The table below lists the lattice parameter a and density of 6 crystals with the spinel structure that contain tellurium, calculated at the PBE level with VASP. The mean atomic mass is derived from the formula, not from the calculations.

| crystal | a (Å) | mean atomic mass (u) | density (g/cm³) |
|---|---|---|---|
| Al2CdTe4 | 11.8990 | 96.7 | 5.337 |
| Mn2ZnTe4 | 11.5203 | 98.0 | 5.957 |
| LiMn2Te4 | 11.4488 | 89.6 | 5.552 |
| ZnCr2Te4 | 11.4322 | 97.1 | 6.044 |
| ZnCo2Te4 | 10.9640 | 99.1 | 6.992 |
| Co2CuTe4 | 10.7646 | 98.8 | 7.368 |

A higher density tends to go with a smaller lattice parameter a, although not in every case. Mn2ZnTe4 and LiMn2Te4 are an exception: the density of Mn2ZnTe4 is higher (5.957 g/cm³ against 5.552 g/cm³), but its lattice parameter a of 11.5203 Å is larger than that of LiMn2Te4 (11.4488 Å).